# Sheets that contain hafnium: mean nearest-neighbour distance and density of states near the Fermi level

For 8 sheets that contain hafnium, mean nearest-neighbour distance and density of states near the Fermi level were computed at the PBEsol level using the unnamed plane-wave code and are summarized in the table.

```
crystal	mean nearest-neighbour distance (Å)	DOS within 0.2 eV of the Fermi level (states/eV per atom)
HfTiTe4	2.78	0.40
HfSnTe2SeS	2.68	0.18
ZrHfTaSe6	2.62	0.32
HfWTe3S	2.59	0.47
Hf2Te3S3	2.54	0.23
Hf2TiMoS8	2.44	0.46
HfVS4	2.40	0.47
HfTiVS6	2.39	0.48
```

In most cases the density of states near the Fermi level is lower where the mean nearest-neighbour distance is larger. For HfTiTe4 and Hf2Te3S3 the trend does not hold: HfTiTe4 has the larger mean nearest-neighbour distance (2.78 Å, 2.54 Å for Hf2Te3S3), and its density of states near the Fermi level of 0.40 states/eV per atom is higher than the 0.23 states/eV per atom of Hf2Te3S3. HfTiTe4 has the largest mean nearest-neighbour distance in the table (2.78 Å), and HfTiVS6 has the smallest mean nearest-neighbour distance (2.39 Å).